Lattice parameter a and estimated Vickers hardness of crystals of space group P-43m that contain phosphorus, calculated values

The table below gives the lattice parameter a and estimated Vickers hardness of 6 crystals of space group P-43m that contain phosphorus, as calculated with PBE in CP2K.

```
crystal  a (Å)  estimated Vickers hardness (GPa)
AlIn3P4   5.85                               5.3
Al3InP4   5.62                               6.6
Al4AsP3   5.57                               7.0
Al4P3N    5.22                               8.7
Al4PN3    4.68                              12.9
GaB3P4    4.80                              15.7
```

- The largest lattice parameter a in the table belongs to AlIn3P4 (5.85 Å). The smallest is that of Al4PN3 (4.68 Å).
- A tendency is apparent: the estimated Vickers hardness is mostly lower in those crystals where the lattice parameter a is larger.
- The tendency does not hold for GaB3P4 and Al4PN3. With a lattice parameter a of 4.80 Å, GaB3P4 lies above Al4PN3 at 4.68 Å, yet the estimated Vickers hardness of GaB3P4 is higher, with 15.7 GPa against 12.9 GPa.